The table lists the work function and density of states near the Fermi level of 8 films that contain germanium, calculated with PBE in SIESTA 5.4.2.

| crystal | crystal structure | film | work function (eV) | DOS within 0.2 eV of the Fermi level (states/eV per atom) |
|---|---|---|---|---|
| Mn3Fe3Si4Ge8(100) | – | 9 Å, Si at the surface | 4.62 | 0.6 |
| NiPdGe(11-20) | P3m1 | 4.1 Å | 4.42 | 1.0 |
| PdGe(001) | – | 10 Å, Ge at the surface | 4.39 | 0.5 |
| TiNiGe2(110) | – | 10 Å, Ni at the surface | 4.32 | 0.7 |
| Ti3CoNi2Ge6(110) | – | 10 Å, Co at the surface | 4.31 | 0.7 |
| AlGeAsSe(110) | P4/mmm | 11.0 Å | 4.21 | 0.2 |
| FeGe(10-10) | P6/mmm | 14.3 Å | 4.12 | 0.7 |
| TiSiGe(001) | C2/c | 6.5 Å | 3.73 | 1.0 |

In this table, the density of states near the Fermi level and the work function show no clear relation to each other.